# Crystals that contain tin: Fermi velocity and density of states near the Fermi level

The Fermi velocity and density of states near the Fermi level shown here for 6 crystals that contain tin were not measured but calculated, with r2SCAN as implemented in the unnamed plane-wave code. The atomic positions and cell shapes were taken from an earlier relaxation with PBE. Unlike the other columns, the mean atomic mass was derived from the formula of each crystal rather than calculated.

| crystal | structure | mean Fermi velocity (×10⁵ m/s) | DOS within 0.2 eV of the Fermi level (states/eV per atom) | mean atomic mass (u) |
|---|---|---|---|---|
| Ni3Sn | R-3m | 2.59 | 0.940 | 73.7 |
| InSn | Cmme | 10.74 | 0.454 | 116.8 |
| CuAuSnBi | P3m1 | 8.25 | 0.420 | 147.1 |
| Ag2SnBi | P-6m2 | 10.64 | 0.383 | 135.9 |
| CoNiSn2 | Pmm2 | 3.89 | 0.358 | 88.8 |
| GeSn | R-3m | 4.91 | 0.158 | 95.7 |

On the whole, the Fermi velocity increased with the mean atomic mass, so that crystals with a higher mean atomic mass mostly had a higher Fermi velocity. A comparison of CuAuSnBi and InSn gave a contrary result: CuAuSnBi had a higher mean atomic mass (147.1 u, against 116.8 u for InSn), but its Fermi velocity was lower (8.25 ×10⁵ m/s, against 10.74 ×10⁵ m/s). Among these crystals, Ni3Sn had the lowest Fermi velocity (2.59 ×10⁵ m/s) and InSn the highest (10.74 ×10⁵ m/s).